## Exercise on crystals of the Cu3Au type: volume per atom and density

For this exercise we calculated the volume per atom and density of 8 crystals of the Cu3Au type with PBEsol+D3, using GPAW, and collected the results in the table. The mean atomic mass in the table is not a result of the calculations. It follows from the formula alone.

```
crystal  volume per atom (Å³)  mean atomic mass (u)  density (g/cm³)
Pt3Sn                   15.59                   176            18.75
MnPt3                   14.15                   160            18.78
TiPt3                   14.38                   158            18.28
Rh3Ir                   13.40                   125            15.52
InAg3                   17.07                   110            10.66
Co3W                    10.97                    90            13.65
Cu3Pd                   11.89                    74            10.37
Ni3Si                   10.22                    51             8.29
```

No crystal in the table exceeds InAg3 in volume per atom (17.07 Å³), and none falls below Ni3Si (10.22 Å³). In most cases, the crystal with the larger volume per atom also has the higher mean atomic mass. A counterexample is found in InAg3 and MnPt3: 17.07 Å³ against 14.15 Å³ in volume per atom, so InAg3 has the larger volume per atom, but 110 u against 160 u in mean atomic mass, so its mean atomic mass is lower. If we take only the 3 crystals that contain platinum, we find a mean volume per atom of 14.71 Å³, compared with 12.71 Å³ for all others.